The table lists 10 films with (010) faces together with their work function and surface energy, as calculated with PBEsol in VASP.

```
crystal	crystal structure	film	work function (eV)	surface energy (J/m²)
MgSb2(010)	P2_1/m	6.0 Å	4.1	0.5
Cu3AgPt2(010)	Amm2	3.7 Å	4.8	1.7
InCd3(010)	Immm	5.5 Å	4.1	0.4
ZnAl4Ag2Pd(010)	Amm2	5.9 Å	4.4	1.0
In2Pd(010)	I4/mmm	5.5 Å	4.3	0.9
MgIn2Sb(010)	Cm	8.2 Å	4.0	0.4
TiIrSi2(010)	P2_1/m	6.0 Å	4.7	1.7
Al3CoNi2(010)	P2_1/m	6.0 Å	4.9	1.9
PdGe(010)	Pnma	5.4 Å	4.5	1.3
Mg3Cu5(010)	Amm2	12.0 Å	4.3	1.5
```

Of the crystals in the table, Al3CoNi2(010) has the largest work function, at 4.9 eV, and MgIn2Sb(010) the smallest, at 4.0 eV. Where the surface energy is higher, the work function is usually larger too.

A case that breaks the pattern is Mg3Cu5(010) next to ZnAl4Ag2Pd(010). Its surface energy is higher, 1.5 J/m² compared with 1.0 J/m², and still its work function is smaller, 4.3 eV compared with 4.4 eV. For the 3 crystals that contain indium, the work function comes to 4.1 eV on average, against 4.5 eV for the remaining ones.